The table below lists the band gap, volume per atom and minimum optical phonon frequency of 7 crystals that contain hafnium, all calculated with LDA in the unnamed plane-wave code.

```
crystal       structure  band gap (eV)  volume per atom (Å³)  min. optical phonon at Γ (cm⁻¹)
HfSnO4            F-43m           3.81                 28.78                               15
BaSrHf2O6           R3m           3.65                 13.75                             -146
BaCaHf2O6          I4mm           3.64                 13.73                             -141
Hf5GeN8             I-4           1.63                 12.40                              -61
HfSeS              P3m1           0.30                 22.02                              108
Hf2Zn            I4/mmm           0.00                 18.41                              121
Hf2Ni      antifluorite           0.00                 18.59                              154
```

If we sort by minimum optical phonon frequency, Hf2Ni comes out on top with 154 cm⁻¹ and BaSrHf2O6 ends up last with -146 cm⁻¹. As a rule, a larger band gap tends to come with a lower minimum optical phonon frequency in this table, though not in every case. Compare HfSnO4 and BaCaHf2O6. HfSnO4 has the larger band gap, 3.81 eV against 3.64 eV. But its minimum optical phonon frequency, 15 cm⁻¹, is higher than the -141 cm⁻¹ of BaCaHf2O6. Among the crystals, 3 contain oxygen. Their minimum optical phonon frequency averages -91 cm⁻¹, and that of the other crystals averages 80 cm⁻¹. Look at the signs in the phonon table. Any negative entry is how an imaginary frequency is written, and an imaginary frequency tells us the structure is not stable in this form.